**Minimum direct gaps across a set of crystals of space group P2**

Using VASP with LDA, the minimum direct gaps were calculated for 6 crystals of space group P2. The table below shows what came out. The crystal structures used here were relaxed beforehand with a different method, PBE+D3(BJ). Unlike the other columns, the mean atomic mass needs no calculation of this kind. We can work it out from the formula alone.

| crystal | mean atomic mass (u) | minimum direct gap (eV) |
|---|---|---|
| ZrHfI8 | 128 | 1.8 |
| HfTiI8 | 124 | 1.0 |
| ZrHfBr8 | 91 | 2.7 |
| HfSnCl8 | 58 | 2.3 |
| ZrHfCl8 | 55 | 3.5 |
| ZrHfF8 | 42 | 5.7 |

Among these crystals, the minimum direct gap is largest for ZrHfF8, where it reaches 5.7 eV. It is smallest for HfTiI8, at 1.0 eV. There is a tendency in the table: where the minimum direct gap is larger, the mean atomic mass is usually lower. It is a tendency, not a strict law, so some crystals may not follow it. One exception is given by ZrHfI8 and HfTiI8, with values of minimum direct gap of 1.8 eV and 1.0 eV and values of mean atomic mass of 128 u and 124 u. Here the crystal with the larger minimum direct gap, ZrHfI8, has the higher mean atomic mass. Consider the series ZrHfF8 5.7 eV, ZrHfCl8 3.5 eV, ZrHfBr8 2.7 eV, ZrHfI8 1.8 eV. Only one element changes here, each time to the next one down the same group, and the minimum direct gap goes down at each step.